# Calculated Debye temperature, mean nearest-neighbour distance and elastic constant C11 of crystals of space group I4/mmm

This table holds the Debye temperature, mean nearest-neighbour distance and elastic constant C11 that I calculated for 7 crystals of space group I4/mmm. The calculations were done with PET-OMAD-S in UPET 0.3.1.

```
crystal   elastic Debye temperature (K)  mean nearest-neighbour distance (Å)  C11 (GPa)
Y2InN3                           540.37                                2.350        294
LuPd2Si2                         285.57                                2.503        171
BaCu2Se2                         227.35                                2.647        107
TiAl3                            644.18                                2.700        186
TiIr3                            428.78                                2.704        471
W2Ge                             307.41                                2.705        315
La3TeS2                          180.28                                2.915         83
```

The highest Debye temperature in the table belongs to TiAl3 (644.18 K), the lowest to La3TeS2 (180.28 K). Sorting by elastic constant C11 shows a tendency: the crystals with a higher elastic constant C11 mostly have a higher Debye temperature. TiIr3 and TiAl3 are an exception. TiIr3 has the higher elastic constant C11 (471 GPa against 186 GPa). Yet its Debye temperature is lower, at 428.78 K against 644.18 K.